Below are the mean nearest-neighbour distance and density of 17 crystals of two elements, as calculated using PET-OMat-S in UPET 0.3.1. The mean atomic mass is derived from the formula, not from the calculations.

```
crystal    structure  mean atomic mass (u)  mean nearest-neighbour distance (Å)  density (g/cm³)
Mg3Au          P-3c1                 67.47                               2.7882             5.51
GaSb          P4/mmm                 95.74                               2.7921             6.04
AgBi2           Cmcm                175.28                               3.0818             9.87
WC         rock salt                 97.93                               2.1913            15.45
IrRu4         I4/mmm                119.30                               2.6769            14.20
NaSb       NiAs type                 72.38                               2.9907             4.08
NiRe3       P6_3/mmc                154.33                               2.6820            18.50
Si2Sn           C2/m                 58.29                               2.4408             3.89
AgIr3     Cu3Au type                171.13                               2.7782            18.74
OsB2            Pmmn                 70.62                               1.9491            12.62
PtSi       CsCl type                111.58                               2.6629            12.75
ZrTe            Pnma                109.41                               2.8881             7.37
BSb      zinc blende                 66.28                               2.2837             6.00
GeSe2           Fdd2                 76.86                               2.3964             3.74
Ta5W3           Cmm2                182.03                               2.7743            17.39
NaSr       CsCl type                 55.30                               3.8988             2.01
SrPd            Cmcm                 97.02                               3.0124             5.78
```

The data suggest that the density is generally higher for crystals with a higher mean atomic mass. Compare AgBi2 with WC: mean atomic mass 175.28 u against 97.93 u, density 9.87 g/cm³ against 15.45 g/cm³. Here the higher mean atomic mass comes with a lower density, contrary to the tendency. The lower density of AgBi2 follows from the space its atoms occupy. Its volume per atom is 29.48 Å³, against 10.52 Å³ for WC, which outweighs the higher mean atomic mass. WC and SrPd have nearly the same mean atomic mass (97.93 u and 97.02 u) but clearly different densities (15.45 g/cm³ and 5.78 g/cm³).